Oxygen vacancies: maximum shift of a host atom and outward shift of the neighbours

This entry lists 8 oxygen vacancies together with their maximum shift of a host atom and outward shift of the neighbours, which I obtained from SevenNet-0 calculations in SevenNet 0.13.0.

| crystal | crystal structure | defect | max. shift of a host atom (Å) | mean outward shift of neighbours (Å) |
|---|---|---|---|---|
| GdH3O3 | P6_3/m | O vacancy, cell of 27 atoms | 1.098 | -1.096 |
| VSbO4 | I-4m2 | O vacancy (next to 1 Sb and 2 V), cell of 23 atoms | 0.170 | 0.068 |
| MgZnO2 | R-3m | O vacancy (next to 6 Mg), cell of 31 atoms | 0.040 | 0.038 |
| GeSn3O8 | Cmmm | O vacancy (site 2 of 3), cell of 23 atoms | 0.735 | -0.168 |
| Sr3Ir2O7 | Ccce | O vacancy (site 1 of 3), cell of 47 atoms | 0.678 | -0.199 |
| LaAlO3 | Imma | O vacancy (site 2 of 2), cell of 39 atoms | 0.122 | 0.073 |
| SiO2 | Pna2_1 | O vacancy (site 2 of 2), cell of 23 atoms | 0.554 | -0.310 |
| TiO | C2/m | O vacancy (site 3 of 3), cell of 29 atoms | 0.125 | 0.061 |

On the whole, the maximum shift of a host atom is smaller where the outward shift of the neighbours is larger. The O vacancy in VSbO4 does not fit this: its outward shift of the neighbours is larger than that of the O vacancy in MgZnO2 (0.068 Å against 0.038 Å), yet its maximum shift of a host atom is larger (0.170 Å against 0.040 Å). Another case that does not fit is the O vacancy in GeSn3O8 compared with the O vacancy in SiO2. The outward shift of the neighbours of the O vacancy in GeSn3O8 is larger (-0.168 Å for the O vacancy in GeSn3O8, -0.310 Å for the O vacancy in SiO2), while its maximum shift of a host atom is larger (0.735 Å for the O vacancy in GeSn3O8, 0.554 Å for the O vacancy in SiO2).